**Summary of minimum optical phonon frequency and elastic constant C44 for crystals of four elements**

The following table contains calculated values of the minimum optical phonon frequency and elastic constant C44 for 10 crystals of four elements. The calculations were performed in SevenNet with SevenNet-l3i5.

```
crystal,min. optical phonon at Γ (cm⁻¹),C44 (GPa)
Li16Sb2N8O (R-3),120.86,70.6
MgGaInS4 (R3m),53.03,22.0
TlBiSeS (P4/mmm),-168.12,10.8
Ta2Nb2CN3 (P-6m2),79.38,143.2
ScGa2InS6 (P-3m1),-94.00,35.1
Mn2CoIrGe2 (P-6m2),-95.00,11.2
Cd2SiSnP4 (I-4),61.33,30.4
CaLi2Mn3O8 (R-3m),70.47,25.3
La2ZrPbO6 (R-3),67.41,34.2
GaInBAs3 (P3m1),43.56,19.9
```

The minimum optical phonon frequency ranges from -168.12 cm⁻¹ for TlBiSeS to 120.86 cm⁻¹ for Li16Sb2N8O. As a rule, though not without exceptions, the crystals with the higher minimum optical phonon frequency are also those with the higher elastic constant C44. One exception is CaLi2Mn3O8, compared with ScGa2InS6. Although the minimum optical phonon frequency of CaLi2Mn3O8 is higher (70.47 cm⁻¹ against -94.00 cm⁻¹), its elastic constant C44 (25.3 GPa) is lower than that of ScGa2InS6 (35.1 GPa). The table reports phonon frequencies, with imaginary frequencies given as negative values. A negative entry therefore signals that the structure is not stable in its present form. Not every crystal considered here is necessarily one that can be made. Calculations of this kind do not decide that, and some of the crystals exist only on paper.